## Volume per atom and band gap across crystals of space group Cc

The table lists volume per atom and band gap for 12 crystals of space group Cc, calculated with PBEsol in GPAW. Band gaps calculated with PBEsol usually fall short of measured band gaps.

| crystal | volume per atom (Å³) | band gap (eV) |
|---|---|---|
| GeCO4 | 11.1 | 4.059 |
| AlInS3 | 23.7 | 1.599 |
| SiGeSnN4 | 11.9 | 1.539 |
| InAuS3 | 23.1 | 1.171 |
| Ga3AlAs4 | 23.0 | 0.695 |
| AlGa2Sb3 | 28.7 | 0.533 |
| BiSbS3 | 24.0 | 0.457 |
| BiSbSe3 | 26.8 | 0.227 |
| Ga3SbAs2 | 24.7 | 0.190 |
| BaHfGe2Cl | 25.7 | 0.000 |
| Cu2GeTe3 | 26.2 | 0.000 |
| BiSbTe3 | 31.9 | 0.000 |

Down the group, band gap falls at each step: BiSbS3 0.457 eV, BiSbSe3 0.227 eV, BiSbTe3 0.000 eV. As a rule, the band gap is smaller in crystals whose volume per atom is larger.

The tendency does not hold for AlGa2Sb3 and Ga3SbAs2. Despite a larger volume per atom (28.7 Å³ against 24.7 Å³), AlGa2Sb3 has a larger band gap, 0.533 eV against 0.190 eV. For the 5 crystals that contain antimony, the mean band gap comes to 0.281 eV. The other crystals give 1.295 eV.